I run rev-vdW-DF2 calculations in VASP for 17 crystals that contain tellurium, and the table shows the resulting minimum direct gap, mean nearest-neighbour distance, density and formation energy.

```
crystal      structure  minimum direct gap (eV)  mean nearest-neighbour distance (Å)  density (g/cm³)  formation energy (eV/atom)
GeBiSbTe4           Pm                      0.3                                 3.00             6.80                      -0.141
Sc4GeTe7         P-3m1                      1.0                                 2.89             5.44                      -1.004
Sc4PbTe7         P-3m1                      0.9                                 2.93             5.82                      -1.043
HgWTeO6        P-42_1m                      2.5                                 1.90             7.76                      -1.475
SnPb4TeSe4         R3m                      0.3                                 3.08             7.72                      -0.515
W4TeSe6S            Cm                      1.2                                 2.53             9.06                      -0.528
Bi2Te2Se           R3m                      0.4                                 3.04             7.65                      -0.266
Mo2Te3Se          Imm2                      0.9                                 2.67             7.46                      -0.348
ScSbTeSe2         P2/m                      0.9                                 2.76             5.43                      -0.838
W4TeS7             R3m                      1.5                                 2.44             7.84                      -0.839
WMoTe3Se         P-3m1                      0.9                                 2.68             8.49                      -0.240
PbBi4Te7         P-3m1                      0.3                                 3.14             7.73                      -0.256
SnPb3Te2Se2         Pm                      0.3                                 3.05             7.50                      -0.434
SnSb2Te2Se2        R3m                      0.3                                 2.94             6.19                      -0.245
Sn4TeSe3            Pm                      0.7                                 2.81             6.09                      -0.416
GaTe              C2/m                      0.7                                 2.57             5.37                      -0.330
In2TeSe           C2/m                      0.5                                 2.79             6.15                      -0.367
```

GaTe has the lowest density, 5.37 g/cm³, and W4TeSe6S the highest, 9.06 g/cm³. In this table, the minimum direct gap does not follow the density in any clear way. Averaged over the crystals that contain tungsten, 4 in all, the density is 8.29 g/cm³. For the rest it is 6.57 g/cm³. The density hardly separates HgWTeO6 (7.76 g/cm³) from Bi2Te2Se (7.65 g/cm³), while the minimum direct gap does: 2.5 eV for HgWTeO6, 0.4 eV for Bi2Te2Se.

Keep in mind that calculations like these say nothing about whether each crystal can be made. Some exist only on paper.